# Silver-doped crystals compared by distance to the site's neighbours, change in volume per atom, density of states near the Fermi level and substitution energy

For 10 silver-doped crystals, we calculated the distance to the site's neighbours, change in volume per atom, density of states near the Fermi level and substitution energy with HSE06, using the unnamed plane-wave code. The results are collected in the table that follows.

```
crystal,crystal structure,defect,mean distance to neighbours (Å),change in volume (%),DOS within 0.4 eV of the Fermi level (states/eV per atom),substitution energy (eV)
HfNi2Si2,I4/mmm,"Ag-doped, cell of 25 atoms",2.40,2.5,0.3,2.254
RuO2,P4_2/mnm,"Ag-doped, cell of 24 atoms",2.16,2.4,0.3,4.366
SrNi2Ge,P6_3/mmc,"Ag-doped, cell of 32 atoms",2.61,1.8,0.4,0.798
WN,WC type,"Ag-doped, cell of 36 atoms",2.35,1.7,0.3,0.070
SrCu2O3,Cmmm,"Ag-doped, cell of 36 atoms",2.15,1.6,0.2,1.358
Pt2Si,I4/mmm,"Ag-doped, cell of 24 atoms",2.73,1.0,0.2,2.078
Ir3Mo,P6_3/mmc,"Ag-doped, cell of 24 atoms",2.76,0.8,0.5,2.487
Sr2Cu3O5,Cmmm,"Ag-doped, cell of 40 atoms",2.22,0.7,0.2,0.950
MgPd2Pt5,I4/mmm,"Ag-doped, cell of 32 atoms",2.81,0.5,0.6,0.203
Ta3Au,Pm-3n,"Ag-doped, cell of 32 atoms",2.91,0.1,0.9,1.324
```

The largest distance to the site's neighbours belongs to Ag-doped Ta3Au (2.91 Å), while Ag-doped SrCu2O3 has the smallest (2.15 Å). The distance to the site's neighbours and the density of states near the Fermi level are broadly linked, in that crystals with a larger distance to the site's neighbours mostly show a higher density of states near the Fermi level. Compare Ag-doped Pt2Si and Ag-doped RuO2: the distance to the site's neighbours is larger for Ag-doped Pt2Si (2.73 Å, against 2.16 Å), while the density of states near the Fermi level is lower (0.2 states/eV per atom, against 0.3 states/eV per atom). If we separate the 3 crystals that contain oxygen from the rest, the mean distance to the site's neighbours comes to 2.18 Å for that group and 2.65 Å for the others.

All defects are treated as neutral, with energies given for atoms exchanged with the pure elements.